## Results for crystals that contain sulfur: band gap and net spin moment per atom

For 14 crystals that contain sulfur, I calculated the band gap and net spin moment per atom with HSE03 as implemented in VASP. The results are collected in the following table. All calculations used structures that had previously been relaxed with PBEsol. Note on the mean atomic mass: it follows from the formula and does not depend on the calculations.

| crystal | structure | mean atomic mass (u) | band gap (eV) | net moment per atom (μB) |
|---|---|---|---|---|
| Eu2TeS | P4/mmm | 116 | 0.000 | 3.50 |
| V2CuS4 | spinel | 42 | 0.000 | 0.43 |
| SmS | rock salt | 91 | 0.000 | 2.99 |
| Eu4Te2SeS | P4/mmm | 122 | 0.000 | 3.50 |
| HfCrAgS4 | P2/m | 67 | 0.964 | 0.43 |
| FeCu2SnS4 | Fmm2 | 54 | 1.004 | 0.00 |
| Rb4MoS4 | P-43m | 63 | 1.310 | 0.22 |
| Cr2CdS4 | spinel | 49 | 1.643 | 0.86 |
| MnCdS2 | P3m1 | 58 | 1.809 | 1.25 |
| NaCrS2 | P-3m1 | 35 | 2.159 | 0.75 |
| MnS | Cmc2_1 | 43 | 3.257 | 0.00 |
| CuH2SO5 | P-1 | 20 | 3.587 | 0.11 |
| ZnCuH4S2O10 | P-1 | 20 | 3.678 | 0.06 |
| Gd2SO2 | P-3m1 | 76 | 3.901 | 2.80 |

Crystals with a higher mean atomic mass tend to have a larger net spin moment per atom as well, although the trend is not without exceptions. This does not hold for FeCu2SnS4 and NaCrS2. Although the mean atomic mass of FeCu2SnS4 is higher (54 u compared with 35 u), its net spin moment per atom of 0.00 μB is smaller than the 0.75 μB of NaCrS2. A similar departure occurs for Rb4MoS4 relative to Cr2CdS4: the mean atomic mass is higher for Rb4MoS4 (63 u versus 49 u), but the net spin moment per atom is smaller for Rb4MoS4 (0.22 μB versus 0.86 μB). Some of the crystals considered here exist only on paper, and these calculations do not establish whether they can be made.